# Table of electron affinity and minimum direct gap for films that contain tellurium

We computed the electron affinity and minimum direct gap of 8 films that contain tellurium with LAK in VASP. The values are listed below. Before these calculations, the structures were relaxed with a different method, PBEsol.

```
crystal            crystal structure                    film  electron affinity (eV)  minimum direct gap (eV)
CdHgTeSe(11-20)                    –  9 Å, Se at the surface                    4.47                      1.1
Ge2Sb2Te5(100)                   P-1                  10.2 Å                    4.18                      0.4
PbTe(001)                  rock salt                  16.1 Å                    3.41                      1.1
MgZnCd3Te5(11-20)                R3m                   6.8 Å                    3.39                      2.2
MgZn2CdTe4(010)                   Cm                  11.0 Å                    3.18                      2.4
BeTe(110)                zinc blende                  11.9 Å                    3.17                      2.7
MgTe(10-10)                 wurtzite                   7.9 Å                    2.92                      3.2
CaMgTe2(11-20)                  P3m1                  11.8 Å                    2.52                      3.0
```

In most cases, a larger electron affinity goes together with a smaller minimum direct gap. The trend does not hold for CdHgTeSe(11-20) and Ge2Sb2Te5(100). Although CdHgTeSe(11-20) has the larger electron affinity of the two (4.47 eV against 4.18 eV), its minimum direct gap is larger than that of Ge2Sb2Te5(100) (1.1 eV against 0.4 eV).